## Crystals that contain sulfur: density of states near the Fermi level and minimum optical phonon frequency

What follows is a table of density of states near the Fermi level and minimum optical phonon frequency for 11 crystals that contain sulfur, computed with PBEsol in VASP 6.6.1.

```
crystal           DOS within 0.2 eV of the Fermi level (states/eV per atom)  min. optical phonon at Γ (cm⁻¹)
CdPbSeS (Pmm2)                                                         0.11                               30
PtGeTeS (R3m)                                                          0.50                               93
Hf3P2S3 (P-62m)                                                        0.15                               40
ZrSnS4 (Cmmm)                                                          0.09                              −61
AgSbS2 (Pmmm)                                                          0.51                               38
V3S2 (R32)                                                             1.16                              176
CdCu2S2 (I4/mmm)                                                       0.37                               14
NaS3N (R-3c)                                                           0.10                              −52
BiSbTe2S (Cm)                                                          0.12                               35
SnS (P4_2/mmc)                                                         0.49                              −66
TaS (NiAs type)                                                        0.60                              106
```

There is a tendency for density of states near the Fermi level and minimum optical phonon frequency to rise together: where the density of states near the Fermi level is higher, the minimum optical phonon frequency is usually higher too. SnS goes against this: its density of states near the Fermi level is higher than that of CdPbSeS (0.49 states/eV per atom against 0.11 states/eV per atom), yet its minimum optical phonon frequency is lower, −66 cm⁻¹ against 30 cm⁻¹. Of all entries, V3S2 shows the highest minimum optical phonon frequency, 176 cm⁻¹, and SnS the lowest, −66 cm⁻¹. If you see a negative value among the phonon frequencies, it stands for an imaginary frequency. So the structure in this form is not stable.